### Table: Grüneisen parameters for crystals that contain aluminium

Runs with PBE in VASP give the Grüneisen parameters of 7 crystals that contain aluminium shown below. The formula alone fixes the mean atomic mass, so no calculation enters that column.

| crystal | structure | mean atomic mass (u) | Grüneisen parameter at 300 K |
|---|---|---|---|
| Al4SbP3 | P-43m | 40 | 0.6 |
| AlB2P3 | Imm2 | 24 | 0.7 |
| AlB3N4 | P-43m | 14 | 1.0 |
| LiAl3 | Cu3Au type | 22 | 1.6 |
| ZrAl3 | Cu3Au type | 43 | 1.7 |
| Al2RhIr | P4/mmm | 87 | 2.1 |
| AlIr | CsCl type | 110 | 2.1 |

A larger Grüneisen parameter mostly goes with a higher mean atomic mass. Exceptions exist, among them AlB3N4 and Al4SbP3. The Grüneisen parameter of AlB3N4 is larger (1.0 versus 0.6), while its mean atomic mass is lower (14 u versus 40 u).